Band gaps of crystals that contain magnesium

The table covers 9 crystals that contain magnesium. Its columns give the band gaps, computed with PBE0 in VASP 6.6.1. The calculations used structures already relaxed with a different method, r2SCAN. Bear in mind that the mean atomic mass is not a computed value. The formula fixes it.

| crystal | mean atomic mass (u) | band gap (eV) |
|---|---|---|
| MgSn2PbTe4 (P2/m) | 122 | 0.8 |
| MgHgSe2 (P3m1) | 96 | 1.2 |
| MgAg2GeSe4 (I-4) | 79 | 2.3 |
| MgZn2Se2S (Imm2) | 58 | 3.5 |
| Mg6Se5S (R3) | 48 | 4.4 |
| Li2MgSnSe2S2 (Pc) | 47 | 3.9 |
| Mg3Zn3In4N8 (C2) | 47 | 1.7 |
| Mg2ZnO3 (P6_3/mmc) | 27 | 4.6 |
| MgTiO3 (P4mm) | 24 | 5.4 |

Crystals with a larger band gap tend to have a lower mean atomic mass. The rule is not strict. MgZn2Se2S is an exception. Its band gap is larger than that of Mg3Zn3In4N8 (3.5 eV against 1.7 eV). Yet its mean atomic mass is higher: 58 u against 47 u. Of all the crystals here, MgTiO3 has the largest band gap: 5.4 eV. At the other end sits MgSn2PbTe4, with 0.8 eV.